Crystals of space group P1: band gap, effective electron mass and formation energy

The table below lists the band gap, effective electron mass and formation energy of 10 crystals of space group P1, all calculated with LDA in GPAW.

```
crystal          band gap (eV)  electron mass (mₑ)  formation energy (eV/atom)
Mg3Zn5Te2Se6             1.157               0.123                       −0.77
SiGe3Se4S4               1.279               0.518                       −0.37
GeSeS                    1.306               0.438                       −0.30
Si3GeSe4S4               1.612               0.639                       −0.48
Mg3ZnTeSe3               1.665               0.167                       −0.99
Mg4SiGe3N8               3.376               0.293                       −1.01
Cs2Zn2B2As3PO16          3.827               0.560                       −2.04
Mg4Si3GeN8               3.948               0.354                       −1.32
CsZnBAsPO8               4.055               0.611                       −2.20
Cs2Zn2B2AsP3O16          4.455               0.688                       −2.35
```

Of all the crystals here, Mg3Zn5Te2Se6 has the smallest band gap, 1.157 eV, and Cs2Zn2B2AsP3O16 the largest, 4.455 eV. Crystals with a larger band gap mostly have a lower formation energy, though not in every case. GeSeS and Mg3Zn5Te2Se6 go against this. GeSeS has the larger band gap of the two (1.306 eV against 1.157 eV), yet its formation energy is higher: −0.30 eV/atom against −0.77 eV/atom. Mean band gap: 1.404 eV for the 5 crystals that contain selenium, 3.932 eV for all others. As usual with LDA, the calculated band gaps tend to come out smaller than measured values. Whether all of these crystals can be made is not something these calculations show. A few exist only on paper.